This table covers band gap and effective hole mass for 6 crystals that contain gallium. The numbers come from calculations. They were run in GPAW with rSCAN.

```
crystal           structure  band gap (eV)  hole mass (mₑ)
ZnGaInTe4               I-4            1.4           0.242
LiGaS2                I-42d            3.5           0.625
GaP             zinc blende            1.9           0.223
YGaO3      cubic perovskite            3.2           0.797
GaAlN2                P-6m2            2.3           0.473
Al2GaP3               I-4m2            1.9           0.315
```

- There is a trend here. Where the band gap is larger, the effective hole mass is mostly larger as well.
- LiGaS2 and YGaO3 break this trend. LiGaS2 has the larger band gap of the two, 3.5 eV against 3.2 eV. Yet its effective hole mass is smaller: 0.625 mₑ against 0.797 mₑ.
- Among these crystals, YGaO3 has the largest effective hole mass. GaP has the smallest one.